A look at density of states near the Fermi level, maximum atomic spin moment and degree of spin polarisation near the Fermi level in crystals of two elements

Here are 8 crystals of two elements with their density of states near the Fermi level, maximum atomic spin moment and degree of spin polarisation near the Fermi level. Every value comes from a WC calculation run in FLEUR. Before these calculations, the structures had been relaxed with r2SCAN.

| crystal | DOS within 0.2 eV of the Fermi level (states/eV per atom) | max. spin moment of an atom (μB) | degree of spin polarisation (%) |
|---|---|---|---|
| VCo (CsCl type) | 1.0 | 1.23 | 71 |
| MnAl2 (P4/mmm) | 0.5 | 1.45 | 8 |
| CoCu (CsCl type) | 0.9 | 1.46 | 66 |
| FeSn (P6/mmm) | 0.8 | 2.05 | 18 |
| Fe3Ge (P6_3/mmc) | 0.6 | 2.20 | 24 |
| FeTe (NiAs type) | 1.1 | 2.31 | 45 |
| FeNi (CsCl type) | 1.6 | 2.77 | 81 |
| Mn2Sb (P4/nmm) | 0.9 | 3.68 | 18 |

Crystals with a higher degree of spin polarisation near the Fermi level tend to have a higher density of states near the Fermi level as well, though not in every case. The trend does not hold for Fe3Ge and Mn2Sb. With 24 % against 18 %, Fe3Ge is the one whose degree of spin polarisation near the Fermi level is higher, but its density of states near the Fermi level is lower (0.6 states/eV per atom against 0.9 states/eV per atom). Of all the crystals here, FeNi has the highest density of states near the Fermi level (1.6 states/eV per atom) and MnAl2 the lowest (0.5 states/eV per atom).